### Computed change in volume per atom and distance to the site's neighbours for gallium-doped crystals

This memo covers 10 gallium-doped crystals. Their change in volume per atom and distance to the site's neighbours come from r2SCAN calculations run in the unnamed plane-wave code and are given in the table that follows.

```json
[
  {"crystal": "CaGe2O5", "crystal structure": "Pbam", "defect": "Ga-doped, cell of 32 atoms", "change in volume (%)": 0.97, "mean distance to neighbours (Å)": 1.92},
  {"crystal": "SiGeSnN4", "crystal structure": "P2_1/m", "defect": "Ga-doped, cell of 28 atoms", "change in volume (%)": -1.91, "mean distance to neighbours (Å)": 1.92},
  {"crystal": "Sr3Ti2O7", "crystal structure": "I4/mmm", "defect": "Ga-doped, cell of 48 atoms", "change in volume (%)": 0.02, "mean distance to neighbours (Å)": 1.98},
  {"crystal": "InN", "crystal structure": "zinc blende", "defect": "Ga-doped, cell of 32 atoms", "change in volume (%)": -1.93, "mean distance to neighbours (Å)": 1.98},
  {"crystal": "WN", "crystal structure": "wurtzite", "defect": "Ga-doped, cell of 36 atoms", "change in volume (%)": 0.69, "mean distance to neighbours (Å)": 1.99},
  {"crystal": "Pt2Bi2O7", "crystal structure": "Fd-3m", "defect": "Ga-doped, cell of 44 atoms", "change in volume (%)": -0.81, "mean distance to neighbours (Å)": 2.02},
  {"crystal": "Si2Ge2SnC", "crystal structure": "Cm", "defect": "Ga-doped, cell of 36 atoms", "change in volume (%)": -1.57, "mean distance to neighbours (Å)": 2.35},
  {"crystal": "AlInP2", "crystal structure": "P3m1", "defect": "Ga-doped, cell of 36 atoms", "change in volume (%)": -0.03, "mean distance to neighbours (Å)": 2.41},
  {"crystal": "Si3Ge6Sn", "crystal structure": "R3m", "defect": "Ga-doped, cell of 30 atoms", "change in volume (%)": -0.18, "mean distance to neighbours (Å)": 2.44},
  {"crystal": "ZnGeAs2", "crystal structure": "I-42d", "defect": "Ga-doped, cell of 40 atoms", "change in volume (%)": -0.17, "mean distance to neighbours (Å)": 2.44}
]
```

Of the crystals listed, Ga-doped CaGe2O5 has the largest change in volume per atom (0.97 %) and Ga-doped InN has the smallest change in volume per atom (-1.93 %). Comparing the change in volume per atom column with the distance to the site's neighbours column, we find no clear pattern between the two. The mean change in volume per atom is -1.22 % among the 3 crystals that contain silicon and -0.18 % among those that do not.